# Sulfur-doped crystals: substitution energy, distance to the site's neighbours and change in volume per atom

Calculated data: substitution energy, distance to the site's neighbours and change in volume per atom of 8 sulfur-doped crystals. Method: r2SCAN. Program: VASP.

```
crystal   crystal structure                     defect  substitution energy (eV)  mean distance to neighbours (Å)  change in volume (%)
HfB2                 P6/mmm  S-doped, cell of 54 atoms                     5.285                           1.9862                  1.14
Si3Sn3N8                P-6  S-doped, cell of 28 atoms                     3.381                           2.1622                  6.51
CaNi3O4               Pm-3n  S-doped, cell of 32 atoms                     3.046                           2.0828                  3.83
CdO               rock salt  S-doped, cell of 32 atoms                     1.952                           2.5318                  3.21
YSc5N6                 P2/m  S-doped, cell of 24 atoms                     0.859                           2.4496                  3.95
PdTeSe                 P3m1  S-doped, cell of 27 atoms                     0.181                           2.4861                 −0.66
Nb2PC              P6_3/mmc  S-doped, cell of 32 atoms                    −0.188                           2.6058                  0.08
MgSe               wurtzite  S-doped, cell of 36 atoms                    −0.330                           2.4745                 −0.82
```

For distance to the site's neighbours, the top value is 2.6058 Å, for S-doped Nb2PC. The bottom value is 1.9862 Å, for S-doped HfB2. The substitution energy mostly runs against the distance to the site's neighbours. A larger distance to the site's neighbours tends to mean a lower substitution energy. An example that breaks the trend is S-doped CdO, whose distance to the site's neighbours of 2.5318 Å is larger than the 2.4745 Å of S-doped MgSe, but whose substitution energy of 1.952 eV is higher than the −0.330 eV of S-doped MgSe. Neutral defects only. Atoms added or removed come from or go to the pure elements.